The table lists the minimum direct gaps of 13 crystals of space group P3m1 that contain arsenic, calculated with PBE in CP2K 2026.2. Before the present calculations, each structure was relaxed with PBEsol. The mean atomic mass is computed from the formula and is not an output of the calculations.

```
crystal     mean atomic mass (u)  minimum direct gap (eV)
SrZnCdAs2                     83                      0.2
In3AsP2                       80                      0.2
AlGa4InAs6                    73                      0.2
Al2BAs3                       48                      0.4
Al6Sb3As2P                    59                      0.5
B3BiSbAs                      73                      0.6
Al2InAs3                      66                      0.8
Ga2AsP                        61                      0.9
Sc4AlGaAs6                    61                      0.9
Al2GaAs3                      58                      1.1
Al5GaAs6                      55                      1.2
Al2GaAs2P                     51                      1.4
B3SbAs2                       51                      1.6
```

For Al6Sb3As2P and Al2GaAs3, the mean atomic mass hardly differs (59 u against 58 u), whereas the minimum direct gap differs markedly (0.5 eV against 1.1 eV). Ranked by mean atomic mass, the crystals largely fall in the reverse order in minimum direct gap, but the match is not exact. Compare Ga2AsP and Al2BAs3: the mean atomic mass is 61 u for Ga2AsP and 48 u for Al2BAs3, so Ga2AsP has the higher mean atomic mass. Its minimum direct gap is nevertheless larger, at 0.9 eV against 0.4 eV.